**Crystals that contain cobalt compared by degree of spin polarisation near the Fermi level, volume per atom and formation energy**

The table below gives the degree of spin polarisation near the Fermi level, volume per atom and formation energy of 12 crystals that contain cobalt, calculated with PBEsol in the unnamed plane-wave code. Unlike the other columns, the mean atomic mass needs no calculation, since the formula alone fixes it.

| crystal | structure | degree of spin polarisation (%) | volume per atom (Å³) | formation energy (eV/atom) | mean atomic mass (u) |
|---|---|---|---|---|---|
| NbCo2Cu | P3m1 | 47.4 | 12.602 | 0.2279 | 69 |
| Co3Ni3Cu2 | P-4m2 | 74.2 | 10.630 | 0.1035 | 60 |
| Mn7Co | Cmmm | 71.0 | 10.811 | 0.0954 | 55 |
| Co2Rh | P-3m1 | 6.7 | 11.643 | 0.0717 | 74 |
| CoCu5Pt | Cm | 53.3 | 11.854 | 0.0326 | 82 |
| Fe5CoNi2 | Cmm2 | 16.6 | 10.841 | 0.0314 | 57 |
| In2CoNi | P4/mmm | 2.8 | 14.772 | -0.0125 | 87 |
| AlGaCo2Cu2Ru2 | P4mm | 42.9 | 12.088 | -0.0150 | 68 |
| Fe2Co3Ni3 | P4mm | 54.7 | 10.588 | -0.0390 | 58 |
| CoNi2PtMo4 | P4/mmm | 5.8 | 13.257 | -0.0921 | 94 |
| Al2Co3Cu3 | Fmmm | 67.4 | 11.283 | -0.1771 | 53 |
| TaCoIr | Imma | 18.3 | 13.968 | -0.3289 | 144 |

Of all the crystals listed, Co3Ni3Cu2 has the highest degree of spin polarisation near the Fermi level (74.2 %) and In2CoNi the lowest (2.8 %). A larger volume per atom usually goes with a lower degree of spin polarisation near the Fermi level in this table. This is a tendency, and it has exceptions. A counterexample is NbCo2Cu, which has a larger volume per atom than Co2Rh (12.602 Å³ against 11.643 Å³) and still a degree of spin polarisation near the Fermi level that is higher (47.4 % against 6.7 %). Among the crystals that contain copper, of which there are 5, the degree of spin polarisation near the Fermi level averages 57.0 %. The rest of the table averages 25.1 %. Mn7Co and Fe5CoNi2 have nearly the same volume per atom, 10.811 Å³ and 10.841 Å³, but clearly different degrees of spin polarisation near the Fermi level: 71.0 % and 16.6 %.